Gathered in the table are 15 films with (11-20) faces, together with their ionisation energy and minimum direct gap as calculated with VASP 6.6.1 using HSE06. The crystal structures used here had previously been relaxed with PBE.

```
crystal            crystal structure                     film  ionisation energy (eV)  minimum direct gap (eV)
Mg5Se2S3(11-20)                  R3m                    8.2 Å                    6.98                    3.982
CdS(11-20)                  wurtzite                    8.4 Å                    6.76                    2.842
Mg2ZnCdO4(11-20)                P3m1                    8.4 Å                    6.67                    2.977
Cs2RbTlI4(11-20)                   –  11 Å, Tl at the surface                    5.95                    4.341
Ga2In2AsP3(11-20)                R3m                    4.1 Å                    5.88                    2.644
CsRbICl(11-20)                   R3m                   10.2 Å                    5.87                    4.465
Ga2SbAs(11-20)                  P3m1                    4.2 Å                    5.69                    2.188
SiGe5(11-20)                    P3m1          4.0 Å, H-capped                    5.42                    2.801
Ge(11-20)                   P6_3/mmc          6.1 Å, H-capped                    5.40                    2.981
Pb2SeS(11-20)                   R-3m                    4.3 Å                    5.29                    2.485
ScGaN2(11-20)                   P3m1                   10.2 Å                    4.99                    2.902
ScAlN2(11-20)                   P3m1                    5.0 Å                    4.89                    2.753
SnPbSeS(11-20)                   R3m                    8.5 Å                    4.88                    1.702
Ca2TeSe(11-20)                  R-3m                    6.5 Å                    4.49                    1.794
CaMg2Bi2(11-20)                    –  10 Å, Bi at the surface                    4.38                    1.078
```

Taken together, the entries show the minimum direct gap growing with the ionisation energy in most cases, so that a higher ionisation energy mostly goes with a larger minimum direct gap. One departure from the trend concerns CdS(11-20) and CsRbICl(11-20). Although the ionisation energy of CdS(11-20) is higher, at 6.76 eV compared with 5.87 eV, its minimum direct gap is smaller, 2.842 eV against 4.465 eV. Another case runs against the tendency. Although the ionisation energy of Ga2In2AsP3(11-20) (5.88 eV) is higher than that of Ge(11-20) (5.40 eV), its minimum direct gap, at 2.644 eV, is smaller than the 2.981 eV found for Ge(11-20). At one end of the range of minimum direct gaps stands CsRbICl(11-20) with 4.465 eV, at the other CaMg2Bi2(11-20) with 1.078 eV.